Computed mean nearest-neighbour distance and bulk modulus for crystals that contain copper

For 9 crystals that contain copper, the mean nearest-neighbour distance and bulk modulus come from calculations with PBE+D3(BJ) in GPAW. The table collects them.

```
crystal,structure,mean nearest-neighbour distance (Å),bulk modulus (GPa)
CuI,wurtzite,2.5941,46
GaCuS2,P4/mmm,2.4693,103
CuAsPCl,P3m1,2.4662,50
CuBr,wurtzite,2.4338,51
CuSe3,P4/mmm,2.4159,51
Cu2WSe2S2,P2,2.2983,29
Cu2WSe2S2,Fmm2,2.2977,32
CuCl,wurtzite,2.2954,57
CuH,wurtzite,1.7122,127
```

- CuH has the highest bulk modulus in the table, 127 GPa. Cu2WSe2S2 (P2) has the lowest, 29 GPa.
- In this table, the bulk modulus and the mean nearest-neighbour distance show no clear relation.
- Down the group, the bulk modulus falls without a break: CuCl 57 GPa, CuBr 51 GPa, CuI 46 GPa.
- The mean bulk modulus is 37 GPa for the 3 crystals that contain selenium, and 72 GPa for the others.